On the surface energy and mean nearest-neighbour distance of films that contain zirconium

In this section we turn to 6 films that contain zirconium, whose surface energy and mean nearest-neighbour distance were calculated with SevenNet-l3i5+D3(BJ) using SevenNet and are set out in the table below.

| crystal | crystal structure | film | surface energy (J/m²) | mean nearest-neighbour distance (Å) |
|---|---|---|---|---|
| ZrSi3O8(100) | Cmmm | 9.1 Å | 1.4 | 1.78 |
| ZrTiO4(100) | Pmma | 7.8 Å | 0.9 | 1.94 |
| ZrZnO3(11-20) | R3c | 10.6 Å | 1.5 | 1.99 |
| ZrHfO4(010) | P2_1/m | 7.1 Å | 1.3 | 2.03 |
| ZrO2(100) | Pca2_1 | 10.5 Å | 1.5 | 2.05 |
| ZrPtSn(110) | half-Heusler | 6.8 Å | 1.7 | 2.70 |

Of the crystals listed, ZrPtSn(110) has the largest mean nearest-neighbour distance, 2.70 Å, and ZrSi3O8(100) the smallest, at 1.78 Å. The surface energy broadly follows the mean nearest-neighbour distance, so that crystals whose mean nearest-neighbour distance is larger tend to have a surface energy that is higher too. Compare ZrTiO4(100) and ZrSi3O8(100). Although the mean nearest-neighbour distance of ZrTiO4(100) is larger (1.94 Å against 1.78 Å), its surface energy (0.9 J/m²) is lower than the 1.4 J/m² of ZrSi3O8(100).